## Calculated electron affinity, band gap and ionisation energy across single layers

Here we have 11 single layers. Their electron affinity, band gap and ionisation energy were computed with RPBE, using Quantum ESPRESSO 7.5. For the structures, we relied on a prior relaxation with PBEsol.

```
crystal,electron affinity (eV),band gap (eV),ionisation energy (eV)
InS,4.26,2.1,6.35
GaInS2,4.08,2.2,6.31
ZrHf2S6,5.07,1.2,6.28
GaS,3.60,2.6,6.23
In2Se3,5.54,0.5,6.08
Bi2Se3,4.85,1.0,5.84
Zr2Hf4Se7S5,4.97,0.7,5.69
ZrHf2Se6,4.89,0.5,5.36
Sb2Se3,4.66,0.6,5.27
GeSb2Te4,3.92,0.8,4.68
SnSb2Te4,4.03,0.6,4.66
```

For the ionisation energy, the extremes are InS (6.35 eV) and SnSb2Te4 (4.66 eV). On the whole, the ionisation energy follows the band gap: a crystal with a larger band gap usually has a higher ionisation energy. The tendency does not hold for GeSb2Te4 compared with In2Se3. Although the band gap of GeSb2Te4 is larger, at 0.8 eV against 0.5 eV, its ionisation energy of 4.68 eV is lower than the 6.08 eV of In2Se3. A mean ionisation energy of 4.87 eV holds for the 3 crystals that contain antimony, while the rest average 6.02 eV.